## Calculated change in volume per atom, distance to the site's neighbours and density of states near the Fermi level of point defects in crystals that contain tantalum

We begin with a table of 7 point defects in crystals that contain tantalum, giving the change in volume per atom, distance to the site's neighbours and density of states near the Fermi level of each as calculated with r2SCAN in the program VASP.

\begin{tabular}{lrrrrr}
\hline
crystal & crystal structure & defect & change in volume (\%) & mean distance to neighbours (Å) & DOS within 0.4 eV of the Fermi level (states/eV per atom) \\
\hline
Zr2TaNb5N5 & Pmm2 & Sb-doped, cell of 26 atoms & 2.693 & 2.4570 & 0.46 \\
Ta & bcc & 12.5\% Zr & 2.552 & 2.8891 & 1.34 \\
Ta5NbN6 & Pm & Sb-doped, cell of 24 atoms & 1.758 & 2.2348 & 0.15 \\
Ta6NbC7 & Immm & 16.7\% Hf & 1.419 & 2.2671 & 0.29 \\
TaSi2 & P6\_222 & As-doped, cell of 27 atoms & 0.616 & 2.8764 & 0.28 \\
TaNb3N4 & Cm & C-doped, cell of 24 atoms & 0.385 & 2.2288 & 0.25 \\
TaVN2 & P-6 & 16.7\% Nb & -0.056 & 2.1658 & 0.21 \\
\hline
\end{tabular}

No crystal in the table exceeds the distance to the site's neighbours of Ta with 12.5% Zr, which is 2.8891 Å, and none falls below that of TaVN2 with 16.7% Nb, which is 2.1658 Å. The distance to the site's neighbours and the density of states near the Fermi level broadly rise together: the crystals with a larger distance to the site's neighbours are, for the most part, those with a higher density of states near the Fermi level.

Compare Sb-doped Ta5NbN6 with C-doped TaNb3N4: Sb-doped Ta5NbN6 has the larger distance to the site's neighbours, 2.2348 Å as against 2.2288 Å, and yet its density of states near the Fermi level (0.15 states/eV per atom) is lower than that of C-doped TaNb3N4 (0.25 states/eV per atom). Of the crystals listed, 4 contain nitrogen. Their mean distance to the site's neighbours is 2.2716 Å, against 2.6775 Å for the others. With distances to the site's neighbours of 2.8891 Å and 2.8764 Å, Ta with 12.5% Zr and As-doped TaSi2 are close in distance to the site's neighbours. Their densities of states near the Fermi level, however, are 1.34 states/eV per atom and 0.28 states/eV per atom respectively.